Minimum direct gap, mean nearest-neighbour distance and formation energy across crystals of space group Pnma that contain oxygen

This covers 6 crystals of space group Pnma that contain oxygen. The minimum direct gap, mean nearest-neighbour distance and formation energy in the table were all obtained from PBEsol calculations in SIESTA.

| crystal | minimum direct gap (eV) | mean nearest-neighbour distance (Å) | formation energy (eV/atom) |
|---|---|---|---|
| ZrO2 | 4.182 | 1.9942 | -3.3793 |
| BaO2 | 3.646 | 1.8126 | -2.1204 |
| Sr2WO5 | 2.821 | 2.0472 | -2.9379 |
| Ba2WO5 | 2.802 | 2.0990 | -2.9350 |
| WPb2O5 | 1.912 | 2.0506 | -1.8019 |
| ZnGeO3 | 1.735 | 1.9362 | -1.5534 |

Going up in formation energy, the minimum direct gap mostly goes down: a higher formation energy tends to come with a smaller minimum direct gap. A case that breaks the pattern is BaO2. Its formation energy is higher than that of Sr2WO5 (-2.1204 eV/atom vs. -2.9379 eV/atom), and still its minimum direct gap is larger, 3.646 eV against 2.821 eV for Sr2WO5. The formation energy ranges from -3.3793 eV/atom for ZrO2 up to -1.5534 eV/atom for ZnGeO3.